Calculated volume per atom, elastic constant C11 and minimum optical phonon frequency of crystals of three elements

Calculations with PET-MAD-S 1.6 in UPET gave the volume per atom, elastic constant C11 and minimum optical phonon frequency of 13 crystals of three elements, which are collected in the table below. The column of mean atomic mass followed from the formula alone and was not part of the calculated results.

| crystal | volume per atom (Å³) | C11 (GPa) | mean atomic mass (u) | min. optical phonon at Γ (cm⁻¹) |
|---|---|---|---|---|
| Ba2MgBr6 (P-3m1) | 34.169 | 27 | 86.49 | -152.8 |
| SrHgTe2 (R-3m) | 33.155 | 43 | 135.85 | 48.7 |
| Mg2AsBr (R3m) | 28.720 | 62 | 50.86 | 49.3 |
| SrMgSi (P-6m2) | 27.941 | 93 | 46.67 | 117.5 |
| Ca2AsF (P-3m1) | 23.816 | 81 | 43.52 | -151.1 |
| LuIn2Ge (P4/mmm) | 21.880 | 120 | 119.31 | -43.5 |
| InAg2Sn (P-6m2) | 21.331 | 70 | 112.32 | 40.8 |
| InTl3C3 (P-6m2) | 19.998 | 133 | 109.14 | 36.4 |
| In2CN (P4/mmm) | 13.120 | 253 | 63.91 | 123.3 |
| SrMgF4 (R-3m) | 13.013 | 91 | 31.32 | -118.9 |
| VAlN (P4/nmm) | 10.966 | 330 | 30.64 | 95.0 |
| TaMoN2 (P-6m2) | 10.352 | 431 | 76.23 | 112.7 |
| VW2N3 (R32) | 9.662 | 530 | 76.77 | 166.9 |

The elastic constant C11 ranged from 27 GPa for Ba2MgBr6 to 530 GPa for VW2N3. On the whole, where the volume per atom was larger, the elastic constant C11 was lower. This tendency did not hold for SrMgSi and InAg2Sn. Although SrMgSi had the larger volume per atom (27.941 Å³ against 21.331 Å³), its elastic constant C11 of 93 GPa was higher than the 70 GPa of InAg2Sn. Another such case was found for LuIn2Ge and SrMgF4. Of the two, LuIn2Ge had the larger volume per atom, at 21.880 Å³ compared with 13.013 Å³ for SrMgF4, but its elastic constant C11 was higher, at 120 GPa against 91 GPa. A mean elastic constant C11 of 386 GPa was found for the 4 crystals that contain nitrogen, against 80 GPa for the rest. Imaginary phonon frequencies were written as negative values in the table. A structure with one or more of them was taken as not stable in this form.